Crystals of space group R3m: density of states near the Fermi level and mean nearest-neighbour distance

We calculated the density of states near the Fermi level and mean nearest-neighbour distance of 16 crystals of space group R3m. The method was PBEsol, and the program was SIESTA. The column for mean atomic mass needs no calculation. The formula of each crystal determines it.

```
crystal     DOS within 0.2 eV of the Fermi level (states/eV per atom)  mean nearest-neighbour distance (Å)  mean atomic mass (u)
Cd4SnTeSe4                                                        0.1                               2.8560                 101.2
In3Au2Sb                                                          0.4                               2.8388                 143.4
GaInBi2                                                           0.1                               2.8035                 150.6
ZrPbPI                                                            0.7                               2.7837                 114.1
Ag3Pd3Sn2                                                         0.3                               2.7650                 110.0
TaZnSb2                                                           0.8                               2.6376                 122.5
Cd3GeS4                                                           0.1                               2.6038                  67.3
HfAgS2                                                            0.4                               2.5918                  87.6
BeGeSb2                                                           0.1                               2.4931                  81.3
Si2Ge3Sn2C                                                        0.2                               2.3821                  65.4
Zr2Hf2CN3                                                         0.3                               2.2620                  74.2
TiWSiC                                                            0.8                               2.2390                  68.0
Hf3N2                                                             0.6                               2.2362                 112.7
HfTiCN                                                            0.3                               2.1909                  63.1
TaVCN                                                             0.4                               2.1021                  64.5
B5As4N                                                            0.0                               1.9288                  36.8
```

The mean nearest-neighbour distance of Cd4SnTeSe4 is the largest in this set, at 2.8560 Å. At the other end, B5As4N has a mean nearest-neighbour distance of 1.9288 Å. Crystals with a higher mean atomic mass tend to have a larger mean nearest-neighbour distance. The trend is not strict. Compare Hf3N2 with Cd3GeS4. The mean atomic mass is 112.7 u for Hf3N2 and 67.3 u for Cd3GeS4. The mean nearest-neighbour distance, however, is 2.2362 Å for Hf3N2 and 2.6038 Å for Cd3GeS4, so that of Hf3N2 is smaller.